Distance to the site's neighbours, change in volume per atom and substitution energy in hafnium-doped crystals

Below are 10 hafnium-doped crystals. For each, the distance to the site's neighbours, change in volume per atom and substitution energy are given. The values come from r2SCAN calculations in VASP 6.6.1.

\begin{tabular}{lrrrrr}
\hline
crystal & crystal structure & defect & mean distance to neighbours (Å) & change in volume (\%) & substitution energy (eV) \\
\hline
NiO & R-3m & Hf-doped, cell of 28 atoms & 2.0859 & 4.0 & -3.03 \\
TaNbP2 & C2 & Hf-doped, cell of 36 atoms & 2.5756 & 0.6 & -0.41 \\
ZrV2 & cubic Laves & Hf-doped, cell of 24 atoms & 3.0486 & -0.2 & -0.08 \\
ZrTiSi4 & Amm2 & Hf-doped, cell of 30 atoms & 2.7366 & 1.4 & 0.02 \\
TiNbAl5Cu & P4/mmm & Hf-doped, cell of 32 atoms & 2.8892 & 1.3 & 0.24 \\
ScIr2 & cubic Laves & Hf-doped, cell of 24 atoms & 3.0818 & -0.1 & 0.27 \\
ZrAl3 & Cu3Au type & Hf-doped, cell of 32 atoms & 2.8761 & -0.2 & 0.40 \\
Ta2W & P4/mmm & Hf-doped, cell of 24 atoms & 2.9137 & 0.8 & 0.40 \\
Cu & fcc & Hf-doped, cell of 27 atoms & 2.6125 & 3.6 & 0.46 \\
YB6 & Pm-3m & Hf-doped, cell of 56 atoms & 2.9906 & -0.6 & 3.88 \\
\hline
\end{tabular}

The change in volume per atom ranges from −0.6 % for Hf-doped YB6 to 4.0 % for Hf-doped NiO. As a rule, the distance to the site's neighbours is smaller where the change in volume per atom is larger. The rule is not strict. Compare Hf-doped ZrTiSi4 and Hf-doped TaNbP2. The change in volume per atom of Hf-doped ZrTiSi4 is larger: 1.4 % against 0.6 %. But its distance to the site's neighbours is larger: 2.7366 Å against 2.5756 Å. Likewise, the change in volume per atom of Hf-doped ScIr2, −0.1 %, is larger than that of Hf-doped YB6, −0.6 %. The distance to the site's neighbours of Hf-doped ScIr2 is larger, however: 3.0818 Å compared with 2.9906 Å. Defect energies here are for neutral defects. Atoms are exchanged with the pure elements.